Below are the maximum atomic spin moment, density of states near the Fermi level and work function for 19 films with (110) faces, calculated with PBE as implemented in VASP 6.6.1. The crystal structures were relaxed beforehand with PBEsol.

| crystal | crystal structure | film | max. spin moment of an atom (μB) | DOS within 0.2 eV of the Fermi level (states/eV per atom) | work function (eV) |
|---|---|---|---|---|---|
| Al2CoAg(110) | P4/mmm | 8.0 Å | 0.13 | 0.5 | 4.684 |
| NiCu(110) | P4/mmm | 7.0 Å | 0.68 | 1.1 | 4.761 |
| TiAu(110) | Pmma | 7.3 Å | 0.78 | 1.0 | 4.040 |
| Mg5Ni2O7(110) | – | 10 Å, Ni at the surface | 1.50 | 0.2 | 5.577 |
| Al6Co4Ni5Ru5(110) | – | 10 Å, Co at the surface | 1.71 | 0.9 | 4.940 |
| CoRu2Sn(110) | Heusler | 6.5 Å | 1.78 | 1.6 | 4.555 |
| AlFe(110) | CsCl type | 6.0 Å | 1.83 | 1.3 | 4.712 |
| CoNiPt2(110) | Pmmm | 8.6 Å | 1.96 | 1.2 | 5.266 |
| CoPt(110) | P4/mmm | 9.4 Å | 2.00 | 1.4 | 5.080 |
| Ga2Fe3Ru3(110) | – | 8 Å, Ru at the surface | 2.27 | 1.0 | 4.668 |
| Fe(110) | – | 14 Å, Fe at the surface | 2.49 | 1.0 | 4.804 |
| Fe2RuPb(110) | Heusler | 8.7 Å | 2.57 | 1.1 | 4.254 |
| Fe3Si(110) | Fm-3m | 7.9 Å | 2.60 | 0.9 | 4.777 |
| FeCoNi2(110) | Pmmm | 6.0 Å | 2.79 | 0.9 | 5.053 |
| MnZn(110) | CsCl type | 4.2 Å | 3.18 | 1.3 | 4.402 |
| FePdRh2(110) | – | 8 Å, Fe at the surface | 3.18 | 1.3 | 4.751 |
| MnCoNiPd(110) | – | 8 Å, Co at the surface | 3.53 | 1.0 | 4.703 |
| MnInNi2(110) | Heusler | 8.4 Å | 3.72 | 0.7 | 4.457 |
| MnPtAs(110) | half-Heusler | 8.4 Å | 3.90 | 0.4 | 4.498 |

Looking at the maximum atomic spin moment, the extremes are MnPtAs(110) at 3.90 μB and Al2CoAg(110) at 0.13 μB. Sorting by work function tells little about the maximum atomic spin moment here, as the two do not appear to be related.

Despite a very similar work function, 4.684 eV and 4.712 eV, the maximum atomic spin moment of Al2CoAg(110) (0.13 μB) is clearly different from that of AlFe(110) (1.83 μB). Averaged over the 4 entries that contain manganese, the maximum atomic spin moment is 3.58 μB, while the remaining crystals average 1.88 μB.